Crystals that contain sulfur: band gaps

The following table reports calculated band gaps for 13 crystals that contain sulfur. The calculations were made with LDA, and ABINIT was used throughout. These calculations start from structures that had been relaxed with PBE+D3(BJ). The mean atomic mass is not a result of the calculations. It follows directly from the chemical formula.

\begin{tabular}{lrrr}
\hline
crystal & structure & band gap (eV) & mean atomic mass (u) \\
\hline
Sb2S3 & P-3m1 & 0.27 & 68 \\
ReSeS & P-6m2 & 0.00 & 99 \\
CdS & wurtzite & 0.90 & 72 \\
SiS2 & P2\_1/c & 2.71 & 31 \\
TaTeS & P-6m2 & 0.00 & 114 \\
SiS2 & Pa-3 & 0.00 & 31 \\
NbW2MoS8 & P3m1 & 0.00 & 68 \\
Hf5SeS9 & P3m1 & 0.30 & 84 \\
Cu2WSe2S2 & Fmm2 & 1.10 & 76 \\
WSeS & P6\_3mc & 0.74 & 98 \\
HfWS4 & P-6m2 & 0.00 & 82 \\
WSeS & P-6m2 & 0.81 & 98 \\
W2SeS3 & P3m1 & 0.76 & 90 \\
\hline
\end{tabular}

Comparison of the mean atomic mass with the band gap reveals no consistent tendency in either direction.